**Computed density and mean nearest-neighbour distance for crystals of space group Imm2 that contain phosphorus**

The table below lists the density and mean nearest-neighbour distance of 9 crystals of space group Imm2 that contain phosphorus, calculated with SevenNet-0 in SevenNet. Mean atomic masses were taken from the formulas, not from the calculations.

```
crystal    mean atomic mass (u)  density (g/cm³)  mean nearest-neighbour distance (Å)
AlGa4PN4                     39            4.915                                 2.01
AlGa2P3                      43            3.437                                 2.38
Ga4InP5                      55            4.171                                 2.40
Ga3As2P                      65            4.757                                 2.42
NbVP2                        51            5.755                                 2.43
GaIn2As2P                    80            5.052                                 2.50
HfMoP2                       84            8.647                                 2.51
GaIn2AsP2                    73            4.763                                 2.51
TaNbAsP                      95            9.275                                 2.56
```

There is a clear tendency in the table. Crystals whose mean atomic mass is higher usually have a mean nearest-neighbour distance that is larger. Not every pair follows this. For Ga4InP5 and NbVP2 the mean atomic mass is 55 u and 51 u, and the mean nearest-neighbour distance is 2.40 Å and 2.43 Å, so Ga4InP5 has the higher mean atomic mass but the smaller mean nearest-neighbour distance. Start with the extremes: the mean nearest-neighbour distance is largest for TaNbAsP, at 2.56 Å, and smallest for AlGa4PN4, at 2.01 Å.